Listed below are the band gap and energy above the bulk of 11 single layers that contain nitrogen, as calculated in VASP with r2SCAN+D3(BJ).

| crystal | band gap (eV) | energy above the bulk (J/m²) |
|---|---|---|
| W2N3 | 0.000 | 0.620 |
| AgNO2 | 1.280 | 0.611 |
| SnH4N2F2 | 4.333 | 0.519 |
| FeSn2C6N6 | 4.186 | 0.340 |
| B4PN3 | 3.654 | 0.289 |
| ZrNCl | 2.206 | 0.272 |
| Ti4BrN4Cl3 | 0.926 | 0.267 |
| ZrHf2TiBr4N4 | 1.784 | 0.251 |
| ZrIN | 1.768 | 0.245 |
| ZrBrN | 2.252 | 0.237 |
| B2AsN | 1.539 | 0.080 |

The band gap does not appear to follow the energy above the bulk in any consistent way across this set of crystals. The largest band gap in the table belongs to SnH4N2F2, at 4.333 eV, while the smallest is that of W2N3, at 0.000 eV.